Calculated minimum direct gap and surface energy of films that contain nitrogen

Using r2SCAN as implemented in the unnamed code, we computed the minimum direct gap and surface energy of 18 films that contain nitrogen. The table below summarizes these values.

```
crystal           crystal structure    film  minimum direct gap (eV)  surface energy (J/m²)
Ca2VN3(001)                    C2/c  11.5 Å                    1.905                  1.200
ZnAlNO(100)                  Pca2_1   5.5 Å                    2.551                  1.478
SiGeN2O(100)                   P2_1   4.8 Å                    3.423                  1.789
Sc2AlInN4(11-20)               R-3m   7.9 Å                    1.037                  2.429
AlBN2(010)                   Pmc2_1   5.0 Å                    3.320                  1.761
YSc4N5(100)                    C2/m   9.4 Å                    0.934                  3.098
GaAlN2(100)                   P-4m2   4.7 Å                    1.944                  2.353
Mg3N2(10-10)               P6_3/mmc   6.0 Å                    0.741                  1.372
AlInSbN(11-20)                 P3m1   7.7 Å                    0.265                  0.174
ScAlGaN3(11-20)                P3m1   8.1 Å                    2.196                  1.693
Mg2SbN3(100)                 Cmc2_1  10.3 Å                    1.997                  1.409
GaAgBrN(11-20)                  R3m   8.3 Å                    0.888                  0.367
ScInN2(11-20)                  P3m1   8.9 Å                    1.635                  1.623
Li4HN(110)                   I4_1/a   8.5 Å                    2.247                  0.872
Al2InN3(11-20)                 P3m1   6.5 Å                    1.585                  1.765
Sc3AlN4(010)                   C2/m   4.7 Å                    0.690                  3.104
In2PN(11-20)                   P3m1   3.9 Å                    1.978                  0.474
AlGa3PN3(010)                    Cm   5.0 Å                    1.713                  1.174
```

The surface energy ranges from 0.174 J/m² for AlInSbN(11-20) up to 3.104 J/m² for Sc3AlN4(010). The data give no clear sign that the minimum direct gap depends on the surface energy in this set. The 5 crystals that contain scandium have a mean surface energy of 2.389 J/m², while the others average 1.245 J/m².